### Calculated band gaps of crystals of space group P6_3/mmc

The values in the table are not measured but calculated: band gaps for 7 crystals of space group P6_3/mmc, obtained with HSE06 in PySCF. These calculations start from structures that had already been relaxed with r2SCAN. The mean atomic mass in the table is simply derived from the formula of each crystal.

| crystal | mean atomic mass (u) | band gap (eV) |
|---|---|---|
| Si | 28 | 1.1 |
| Li3N | 9 | 2.3 |
| Li3P | 13 | 1.4 |
| Li3Sb | 36 | 1.1 |
| K3P | 37 | 0.9 |
| K3Bi | 82 | 0.5 |
| BaAgBi | 151 | 0.0 |

If we order the crystals by mean atomic mass, the band gap mostly falls along the list. Averaged over the 3 crystals that contain lithium, the band gap is 1.6 eV, against 0.6 eV for the remaining crystals.